The table below lists the surface energy and mean nearest-neighbour distance of 7 films that contain chromium, all calculated with CHGNet 0.3.0 in the chgnet package.

```
crystal,crystal structure,film,surface energy (J/m²),mean nearest-neighbour distance (Å)
CrSb2(101),I4/mcm,10.8 Å,0.2,2.703
CrF2(001),P2_1/c,7.1 Å,0.5,2.017
NaCrSeS(11-20),R3m,5.5 Å,0.4,2.504
CrB2(11-20),P6/mmm,5.9 Å,1.3,1.852
CrTe(10-10),NiAs type,14.3 Å,0.2,2.803
VCrP2(010),Imm2,7.9 Å,1.5,2.312
CrB(001),Cmcm,10.1 Å,2.2,1.956
```

There is a general tendency in the table for the mean nearest-neighbour distance to be smaller when the surface energy is higher. The trend does not hold for VCrP2(010) and CrF2(001). With 1.5 J/m², VCrP2(010) has the higher surface energy (against 0.5 J/m² for CrF2(001)), but its mean nearest-neighbour distance is larger: 2.312 Å against 2.017 Å.